For 11 crystals of the CsCl type, the table reports Fermi velocity, mean nearest-neighbour distance, maximum zone-centre phonon frequency without LO shift and density of states near the Fermi level as obtained from calculations with PBEsol. These calculations were carried out in Quantum ESPRESSO.

| crystal | mean Fermi velocity (×10⁵ m/s) | mean nearest-neighbour distance (Å) | max. phonon at Γ, no LO shift (cm⁻¹) | DOS within 0.2 eV of the Fermi level (states/eV per atom) |
|---|---|---|---|---|
| LaTl | 2.78 | 3.40 | 75.42 | 0.9 |
| ZrPb | 3.27 | 3.10 | 148.09 | 1.4 |
| HfSb | 4.59 | 3.03 | 134.99 | 1.0 |
| MgHg | 14.13 | 2.98 | 165.09 | 0.3 |
| MgZn | 12.89 | 2.82 | 216.93 | 0.3 |
| GaAg | 11.54 | 2.80 | 122.89 | 0.4 |
| AgW | 3.85 | 2.75 | 161.22 | 1.2 |
| CdCu | 14.00 | 2.71 | 171.69 | 0.3 |
| NbV | 4.19 | 2.71 | 243.02 | 1.8 |
| MgCu | 11.62 | 2.69 | 246.43 | 0.3 |
| LiMn | 2.41 | 2.62 | 410.95 | 1.0 |

- LaTl shows the largest mean nearest-neighbour distance in the table, with 3.40 Å. LiMn lies at the other end, with 2.62 Å.
- Where the maximum zone-centre phonon frequency without LO shift is higher, the mean nearest-neighbour distance is usually smaller.
- ZrPb runs against this tendency when compared with GaAg. Its maximum zone-centre phonon frequency without LO shift is higher, with 148.09 cm⁻¹ as opposed to 122.89 cm⁻¹. Its mean nearest-neighbour distance, however, is larger, with 3.10 Å as opposed to 2.80 Å.